### Computed Young's modulus, density and bulk modulus for crystals that contain germanium

Calculations with SevenNet-0, run in SevenNet 0.13.0, supply the Young's modulus, density and bulk modulus of the 9 crystals that contain germanium in the table. The mean atomic mass in the table follows from the formula and not from the calculations.

\begin{tabular}{lrrrrr}
\hline
crystal & structure & Young's modulus (GPa) & density (g/cm³) & bulk modulus (GPa) & mean atomic mass (u) \\
\hline
VGeO4 & Cmmm & 209 & 5.2 & 215.40 & 31.3 \\
GeSn2N4 & R3m & 194 & 6.9 & 160.50 & 52.3 \\
Ti2SiGeO8 & I-4m2 & 178 & 4.3 & 227.52 & 27.0 \\
Ta2Si3Ge & C2 & 164 & 9.4 & 160.60 & 86.5 \\
ZrHfGe2O8 & P2 & 100 & 6.0 & 167.29 & 45.2 \\
PtIrGe2 & Pmn2\_1 & 77 & 13.5 & 140.42 & 133.1 \\
NiPdGe2 & P2\_1/c & 57 & 8.5 & 117.10 & 77.6 \\
Sc2GeTe4 & Cmme & 54 & 5.4 & 39.83 & 96.1 \\
Na4GeO3 & Cc & 47 & 2.8 & 32.61 & 26.6 \\
\hline
\end{tabular}

PtIrGe2 has the highest density in the table, 13.5 g/cm³, and Na4GeO3 the lowest, 2.8 g/cm³. The table shows a tendency for the density to increase along with the mean atomic mass. One exception involves Sc2GeTe4 and GeSn2N4. Although Sc2GeTe4 has the higher mean atomic mass, with 96.1 u against 52.3 u, its density of 5.4 g/cm³ is lower than that of GeSn2N4, 6.9 g/cm³. The volume per atom explains why Sc2GeTe4 is less dense than GeSn2N4 although its atoms are heavier: 29.69 Å³ for Sc2GeTe4, against 12.61 Å³ for GeSn2N4.